Using GPAW 26.7.0 with PBE+D3(BJ), we obtained the band gap, effective hole mass and effective electron mass of 6 crystals that contain aluminium, listed in the table below. The crystal structures had been relaxed with PBEsol before these calculations. The mean atomic mass is not a result of the calculations. It follows directly from the formula.

```
crystal	structure	mean atomic mass (u)	band gap (eV)	hole mass (mₑ)	electron mass (mₑ)
Al2In2SbAsP2	Pm	68	0.42	0.2	0.092
AlGa2InS6	R3	47	0.96	0.6	0.114
Al3GaBiSb3	Pmm2	91	0.49	0.1	0.120
Al2GaIn3N6	P31m	46	0.82	0.4	0.127
Al2Ag2SeS3	C2	56	1.73	0.6	0.196
AlGaIn2SeS3	Pm	63	1.21	0.5	0.381
```

The table shows a tendency for the effective electron mass to rise along with the band gap. AlGa2InS6 and Al3GaBiSb3 go against this tendency. AlGa2InS6 has the larger band gap (0.96 eV against 0.49 eV), yet its effective electron mass, 0.114 mₑ, is smaller than that of Al3GaBiSb3, 0.120 mₑ. Among the 3 crystals that contain sulfur, the effective electron mass averages 0.230 mₑ. Outside this group the average is 0.113 mₑ.